This table collects calculated maximum gap near the Fermi level and defect formation energy for 16 point defects in crystals that contain chlorine, obtained with PBE+D3(BJ) in VASP.

```json
[
  {"crystal": "MgZnCl4", "crystal structure": "P2/m", "defect": "Mg-on-Zn antisite, cell of 24 atoms", "max. gap near the Fermi level (eV)": 4.6, "defect formation energy (eV)": -2.463},
  {"crystal": "Zr2TiSnN4Cl4", "crystal structure": "Fmm2", "defect": "Zr interstitial, cell of 37 atoms", "max. gap near the Fermi level (eV)": 0.6, "defect formation energy (eV)": -1.513},
  {"crystal": "ZrPCl", "crystal structure": "P3m1", "defect": "Zr interstitial, +0.8% biaxial strain in the (0001) plane, cell of 28 atoms", "max. gap near the Fermi level (eV)": 0.5, "defect formation energy (eV)": -0.658},
  {"crystal": "LiBiBr2Cl2", "crystal structure": "Cmmm", "defect": "Br-on-Cl antisite, cell of 24 atoms", "max. gap near the Fermi level (eV)": 2.3, "defect formation energy (eV)": 0.294},
  {"crystal": "Nb2Br5Cl3", "crystal structure": "Cm", "defect": "Br-on-Cl antisite (site 2 of 3), cell of 30 atoms", "max. gap near the Fermi level (eV)": 0.8, "defect formation energy (eV)": 0.304},
  {"crystal": "HfCl4", "crystal structure": "P2/c", "defect": "Hf vacancy, cell of 29 atoms", "max. gap near the Fermi level (eV)": 1.9, "defect formation energy (eV)": 0.725},
  {"crystal": "ZrNCl", "crystal structure": "R-3m", "defect": "O interstitial, cell of 25 atoms", "max. gap near the Fermi level (eV)": 1.8, "defect formation energy (eV)": 0.814},
  {"crystal": "Cd2I3Cl", "crystal structure": "R-3m", "defect": "Cd interstitial, cell of 25 atoms", "max. gap near the Fermi level (eV)": 0.9, "defect formation energy (eV)": 1.315},
  {"crystal": "ZrCl4", "crystal structure": "P2/c", "defect": "Cl vacancy (2-fold site), cell of 29 atoms", "max. gap near the Fermi level (eV)": 2.8, "defect formation energy (eV)": 1.415},
  {"crystal": "MgCl2", "crystal structure": "R-3m", "defect": "Li interstitial, cell of 37 atoms", "max. gap near the Fermi level (eV)": 5.5, "defect formation energy (eV)": 1.478},
  {"crystal": "BiSCl", "crystal structure": "Pnma", "defect": "S vacancy, cell of 23 atoms", "max. gap near the Fermi level (eV)": 1.6, "defect formation energy (eV)": 1.710},
  {"crystal": "GaTeCl", "crystal structure": "Pnnm", "defect": "Te interstitial, cell of 25 atoms", "max. gap near the Fermi level (eV)": 1.4, "defect formation energy (eV)": 1.712},
  {"crystal": "ScCl3", "crystal structure": "R-3", "defect": "Sc vacancy, +1.5% biaxial strain in the (0001) plane, cell of 31 atoms", "max. gap near the Fermi level (eV)": 2.5, "defect formation energy (eV)": 2.410},
  {"crystal": "CuBiSCl2", "crystal structure": "Cmcm", "defect": "S vacancy, cell of 29 atoms", "max. gap near the Fermi level (eV)": 0.6, "defect formation energy (eV)": 2.828},
  {"crystal": "Hf2BrN2Cl", "crystal structure": "R3m", "defect": "Br vacancy, cell of 23 atoms", "max. gap near the Fermi level (eV)": 2.0, "defect formation energy (eV)": 3.607},
  {"crystal": "HfNCl", "crystal structure": "R-3m", "defect": "Cl vacancy, cell of 23 atoms", "max. gap near the Fermi level (eV)": 2.2, "defect formation energy (eV)": 4.075}
]
```

The values of maximum gap near the Fermi level span from 5.5 eV for the Li interstitial in MgCl2 down to 0.5 eV for the Zr interstitial in ZrPCl. The table shows no clear relation between the maximum gap near the Fermi level and the defect formation energy. Only neutral defects are included. Atoms added or removed are exchanged with the pure elements.